Crystals that contain thorium and their calculated formation energy, volume per atom and density

Table 1 gives calculated values of formation energy, volume per atom and density for 18 crystals that contain thorium. The calculations used r2SCAN and were run in the unnamed plane-wave code.

```
crystal             formation energy (eV/atom)  volume per atom (Å³)  density (g/cm³)
ThCoSn4 (Cmcm)                           −0.20                23.398            9.058
ThAlPt2 (Cmcm)                           −1.12                20.341           13.249
ThCoSn (P-62m)                           −0.45                20.992           10.802
ThRu3Si2 (P6/mmm)                        −0.78                16.364           10.002
Th3FePt2Pb3 (P-6)                        −0.54                23.647           13.762
ThSi (CsCl type)                         −0.38                24.066            8.974
ThZr2O6 (P-31m)                          −3.77                14.300            6.587
Th2AlH4 (I4/mcm)                         −0.51                13.571            8.654
ThBaTe4 (C2/m)                           −1.49                36.166            6.732
ThSi2 (I4/mmm)                           −0.24                20.523            7.773
ThCr2B6 (Immm)                           −0.56                 9.433            7.841
ThGa12 (Fm-3m)                            0.03                22.001            6.205
ThSiO4 (I4_1/amd)                        −3.63                13.483            6.653
ThHfPd6 (P6_3/mmc)                       −0.89                17.150           12.697
ThLaZn4 (Pmmm)                           −0.33                21.982            7.963
ThO2 (Pnma)                              −4.07                13.729           10.645
ThZn2 (P6/mmm)                           −0.30                21.464            9.356
ThPt3 (P6_3/mmc)                         −1.14                18.837           18.012
```

The density ranges from 6.205 g/cm³ for ThGa12 to 18.012 g/cm³ for ThPt3. The formation energy varies without a clear dependence on the density. Averaged over the 3 crystals that contain platinum, the density is 15.008 g/cm³. For the rest of the table the mean is 8.663 g/cm³.